The transverse speed of sound and Young's modulus of the 17 crystals that contain platinum in the following table are calculated values, obtained with PET-OMat-S as implemented in UPET 0.3.1. The column of mean atomic masses is taken from the formulas and does not come from the calculations.

| crystal | structure | transverse speed of sound (km/s) | mean atomic mass (u) | Young's modulus (GPa) |
|---|---|---|---|---|
| Mn6FePtN2 | P4/mmm | 2.52 | 60.86 | 140.6 |
| Co5PtSi3 | Amm2 | 2.77 | 63.78 | 180.9 |
| Al6CoPtRh4 | P4/mmm | 2.91 | 68.96 | 192.2 |
| Fe2Co7Pt | P3m1 | 2.28 | 71.93 | 143.5 |
| Fe2Ni5Pt | Pmmm | 2.95 | 75.03 | 235.6 |
| Al4CoNiPt2 | I4mm | 2.26 | 76.96 | 132.4 |
| NiCu6Pt | P4/mmm | 2.30 | 79.38 | 154.2 |
| Ni3PdPt2SiGe2 | Pm | 1.94 | 94.00 | 118.2 |
| Zr2PdPtSiGe | Pmm2 | 2.63 | 97.44 | 151.9 |
| MnNiPt | P3m1 | 2.08 | 102.90 | 144.0 |
| Fe2Ni4Pt3 | C2/m | 2.45 | 103.52 | 199.1 |
| Cu2AgPt | Pmm2 | 1.89 | 107.51 | 119.9 |
| PtIrSi2 | Pmm2 | 2.12 | 110.87 | 157.4 |
| Pt2SiGe | P4mm | 1.87 | 122.72 | 123.9 |
| Fe3CoPt4 | C2/m | 2.44 | 125.85 | 231.8 |
| FeCo2Pt3 | C2/m | 2.49 | 126.49 | 233.5 |
| YPtBi | half-Heusler | 1.99 | 164.32 | 108.0 |

- In general, a higher transverse speed of sound goes along with a higher Young's modulus in this set.
- The tendency does not hold for every pair. Mn6FePtN2 has the higher transverse speed of sound (2.52 km/s against 2.12 km/s for PtIrSi2), yet its Young's modulus of 140.6 GPa is lower than that of PtIrSi2, at 157.4 GPa.
- A further exception concerns Zr2PdPtSiGe and Fe3CoPt4: Zr2PdPtSiGe has the higher transverse speed of sound of the two, 2.63 km/s against 2.44 km/s, yet its Young's modulus is lower than that of Fe3CoPt4, with 151.9 GPa compared with 231.8 GPa.
- Mn6FePtN2 and FeCo2Pt3 have nearly the same transverse speed of sound, 2.52 km/s and 2.49 km/s, but clearly different values of the Young's modulus, 140.6 GPa and 233.5 GPa.
- Among the entries, Fe2Ni5Pt has the highest transverse speed of sound at 2.95 km/s, while Pt2SiGe has the lowest, at 1.87 km/s.